### Ionisation energy, band gap and electron affinity: results for sheets that contain selenium

This table covers 12 sheets that contain selenium. Listed are ionisation energy, band gap and electron affinity, calculated at the rev-vdW-DF2 level with VASP 6.6.1. Before the calculations, each structure was relaxed with PBE+D3(BJ).

\begin{tabular}{lrrrr}
\hline
crystal & form & ionisation energy (eV) & band gap (eV) & electron affinity (eV) \\
\hline
GeAsSe & 2 layers & 5.747 & 1.596 & 4.2 \\
ReSeS & 2 layers & 5.429 & 1.259 & 4.2 \\
MoSe2 & 2 layers & 5.268 & 1.067 & 4.2 \\
WMoSe4 & 5 layers & 5.101 & 0.853 & 4.2 \\
GaSe & 4 layers & 5.421 & 1.043 & 4.4 \\
InSe & single layer & 6.183 & 1.552 & 4.6 \\
Bi2Te2Se & single layer & 5.532 & 0.873 & 4.7 \\
MoSeS & 4 layers & 5.527 & 0.655 & 4.9 \\
ZrHf3Se7S & 2 layers & 5.692 & 0.378 & 5.3 \\
HfSe2 & 5 layers & 5.670 & 0.331 & 5.3 \\
Zr2HfSe6 & 2 layers & 5.653 & 0.282 & 5.4 \\
GeSnSe4 & single layer & 5.912 & 0.197 & 5.7 \\
\hline
\end{tabular}

Crystals with a larger electron affinity mostly have a smaller band gap. InSe and WMoSe4 run against this tendency. InSe has the larger electron affinity, 4.6 eV against 4.2 eV, yet its band gap is larger: 1.552 eV against 0.853 eV.